We calculate the minimum direct gap and volume per atom of 11 crystals of two elements with r2SCAN+D3(BJ)+SOC, using the unnamed code, and collect the results below. The mean atomic mass does not come from the calculations. It follows directly from the formula.

```
crystal    structure  mean atomic mass (u)  minimum direct gap (eV)  volume per atom (Å³)
SiO2        P4_2/mnm                 20.03                      6.6                  7.73
BP              R-3m                 20.89                      2.8                 11.57
ZnO      zinc blende                 40.69                      1.1                 11.68
ZnS      zinc blende                 48.72                      2.8                 19.27
Sn3N4          I-43d                 58.88                      0.6                 14.65
ZnSe     zinc blende                 72.18                      1.8                 22.36
InP             R-3m                 72.90                      0.9                 25.52
SiSn          P6_3mc                 73.40                      0.6                 26.84
MgTe       rock salt                 75.95                      2.7                 25.75
WS2              R3m                 82.65                      1.7                 17.95
ZnTe     zinc blende                 96.49                      1.6                 28.06
```

Crystals with a larger volume per atom mostly have a higher mean atomic mass as well. Compare InP and WS2. The volume per atom of InP is larger, 25.52 Å³ against 17.95 Å³, yet its mean atomic mass of 72.90 u is lower than the 82.65 u of WS2.

Moving one element down its group, the volume per atom rises at each step: ZnO 11.68 Å³, ZnS 19.27 Å³, ZnSe 22.36 Å³, ZnTe 28.06 Å³. The volume per atom ranges from 7.73 Å³ for SiO2 up to 28.06 Å³ for ZnTe.